This table gives calculated values of the density, effective electron mass and band gap for 9 crystals of space group Ima2. All calculations were carried out with PBEsol in the unnamed plane-wave code.

```
crystal    density (g/cm³)  electron mass (mₑ)  band gap (eV)
SiO2                   1.8               0.606            5.7
Lu2SO2                 8.6               0.450            2.2
Sr2In2O5               5.8               0.297            1.0
Ba2In2O5               6.4               0.253            1.0
GaBP2                  3.8               0.336            0.5
ZnCd3SeS3              5.0               0.107            0.9
Ca2In2O5               5.1               0.328            1.0
HfPbN2                 9.7               0.427            2.1
TiSiC2                 3.6               0.843            1.1
```

Crystals with a larger effective electron mass tend to have a larger band gap as well, although the trend is not perfect. The trend does not hold everywhere. Compare GaBP2 and Ba2In2O5, with an effective electron mass of 0.336 mₑ and 0.253 mₑ respectively. Although GaBP2 has the larger effective electron mass, its band gap of 0.5 eV is smaller than the 1.0 eV found for Ba2In2O5. The largest band gap here is that of SiO2, 5.7 eV, and the smallest is found for GaBP2, 0.5 eV. As is usual for PBEsol, the calculated band gaps are likely to be smaller than measured ones.